Listed are 10 crystals that contain oxygen with their elastic constant C12, Young's modulus, elastic constant C11 and Poisson's ratio, each calculated with PET-OMAD-S in UPET.

```json
[
  {"crystal": "Rb3TaO8", "structure": "I-42m", "C12 (GPa)": 33.1, "Young's modulus (GPa)": 29.66, "C11 (GPa)": 62.8, "Poisson's ratio": 0.349},
  {"crystal": "CaHgO2", "structure": "R-3m", "C12 (GPa)": 36.6, "Young's modulus (GPa)": 73.86, "C11 (GPa)": 98.5, "Poisson's ratio": 0.334},
  {"crystal": "MgO", "structure": "P4_2/mnm", "C12 (GPa)": 94.7, "Young's modulus (GPa)": 92.00, "C11 (GPa)": 115.6, "Poisson's ratio": 0.358},
  {"crystal": "Ba2ZnWO6", "structure": "Fm-3m", "C12 (GPa)": 110.6, "Young's modulus (GPa)": 153.01, "C11 (GPa)": 184.2, "Poisson's ratio": 0.311},
  {"crystal": "CoAgO2", "structure": "P6_3/mmc", "C12 (GPa)": 105.8, "Young's modulus (GPa)": 169.83, "C11 (GPa)": 304.1, "Poisson's ratio": 0.340},
  {"crystal": "ZrSnO3", "structure": "cubic perovskite", "C12 (GPa)": 86.1, "Young's modulus (GPa)": 189.32, "C11 (GPa)": 319.1, "Poisson's ratio": 0.307},
  {"crystal": "SrTaO3", "structure": "cubic perovskite", "C12 (GPa)": 85.1, "Young's modulus (GPa)": 195.91, "C11 (GPa)": 395.4, "Poisson's ratio": 0.327},
  {"crystal": "Li2TaAsO6", "structure": "R-3", "C12 (GPa)": 55.1, "Young's modulus (GPa)": 263.48, "C11 (GPa)": 292.4, "Poisson's ratio": 0.232},
  {"crystal": "SrTiO3", "structure": "cubic perovskite", "C12 (GPa)": 96.9, "Young's modulus (GPa)": 277.14, "C11 (GPa)": 328.2, "Poisson's ratio": 0.234},
  {"crystal": "K2TaNbO6", "structure": "Fm-3m", "C12 (GPa)": 73.7, "Young's modulus (GPa)": 286.71, "C11 (GPa)": 408.7, "Poisson's ratio": 0.242}
]
```

At the extremes of Poisson's ratio stand MgO with 0.358 and Li2TaAsO6 with 0.232. The Poisson's ratio and the Young's modulus tend to move in opposite directions across the table. An exception is K2TaNbO6: its Poisson's ratio is higher than that of Li2TaAsO6 (0.242 against 0.232), yet its Young's modulus is higher (286.71 GPa against 263.48 GPa).